Calculated degree of spin polarisation near the Fermi level and net spin moment per atom for crystals of the WC type

This file covers 8 crystals of the WC type. Their degree of spin polarisation near the Fermi level and net spin moment per atom are results of calculations with r2SCAN in VASP, not measured values. The crystal structures were relaxed beforehand with PBEsol. The column of mean atomic mass is computed from composition, not from the calculations.

```
crystal  mean atomic mass (u)  degree of spin polarisation (%)  net moment per atom (μB)
NiPd                    82.56                               82                     0.604
HfV                    114.72                               42                     0.729
NiCu                    61.12                               42                     0.122
CoPt                   127.01                               64                     1.148
CoRh                    80.92                               49                     1.343
CuRh                    83.23                               47                     0.319
CoMo                    77.44                               14                     0.446
VMn                     52.94                                8                     1.302
```

The net spin moment per atom does not follow the degree of spin polarisation near the Fermi level in any evident way within this set. The net spin moment per atom ranges from 0.122 μB for NiCu to 1.343 μB for CoRh.